Calculated values of formation energy, minimum direct gap and mean nearest-neighbour distance are tabulated for 13 crystals that contain boron. The method is LDA and the program CP2K. The mean atomic mass column is obtained from the formula, not from the calculations.

<table>
<tr><th>crystal</th><th>structure</th><th>mean atomic mass (u)</th><th>formation energy (eV/atom)</th><th>minimum direct gap (eV)</th><th>mean nearest-neighbour distance (Å)</th></tr>
<tr><td>B2O3</td><td>P3_121</td><td>13.92</td><td>-2.623</td><td>6.6</td><td>1.37</td></tr>
<tr><td>BN</td><td>P-6m2</td><td>12.41</td><td>-1.574</td><td>4.3</td><td>1.44</td></tr>
<tr><td>BN</td><td>P6_3/mmc</td><td>12.41</td><td>-1.572</td><td>3.4</td><td>1.44</td></tr>
<tr><td>Al4InBN6</td><td>P3m1</td><td>26.47</td><td>-1.216</td><td>1.3</td><td>1.81</td></tr>
<tr><td>AlBN2</td><td>P-62m</td><td>16.45</td><td>-1.214</td><td>2.5</td><td>1.54</td></tr>
<tr><td>B8PN7</td><td>Fmm2</td><td>13.47</td><td>-1.114</td><td>2.2</td><td>1.47</td></tr>
<tr><td>BP</td><td>zinc blende</td><td>20.89</td><td>-0.477</td><td>3.5</td><td>1.94</td></tr>
<tr><td>B5As2P3</td><td>R3m</td><td>29.68</td><td>-0.284</td><td>2.7</td><td>1.96</td></tr>
<tr><td>AlGaB2P4</td><td>P-42m</td><td>30.28</td><td>-0.263</td><td>0.6</td><td>2.09</td></tr>
<tr><td>AlB3As2N2</td><td>Pmm2</td><td>29.66</td><td>-0.132</td><td>1.0</td><td>1.61</td></tr>
<tr><td>Ga2BAs3</td><td>P3m1</td><td>62.50</td><td>-0.048</td><td>0.2</td><td>2.24</td></tr>
<tr><td>GaB3As2N2</td><td>Imm2</td><td>35.00</td><td>0.070</td><td>0.9</td><td>1.75</td></tr>
<tr><td>B2Te5</td><td>I4/m</td><td>94.23</td><td>0.238</td><td>1.0</td><td>2.38</td></tr>
</table>

The highest formation energy belongs to B2Te5 (0.238 eV/atom) and the lowest to B2O3 (-2.623 eV/atom). On the whole, the formation energy is higher where the mean atomic mass is higher. The tendency does not hold for B2O3 and BN (P6_3/mmc). Although B2O3 has the higher mean atomic mass of the two (13.92 u, 12.41 u), its formation energy of -2.623 eV/atom is lower than the -1.572 eV/atom of BN (P6_3/mmc). Likewise, Al4InBN6 and B8PN7 do not follow the pattern. Al4InBN6 has the higher mean atomic mass, 26.47 u against 13.47 u. Its formation energy, however, is lower than the one obtained for B8PN7: -1.216 eV/atom compared with -1.114 eV/atom. For the 4 crystals that contain arsenic, the mean formation energy is -0.098 eV/atom. The remaining crystals give -1.091 eV/atom.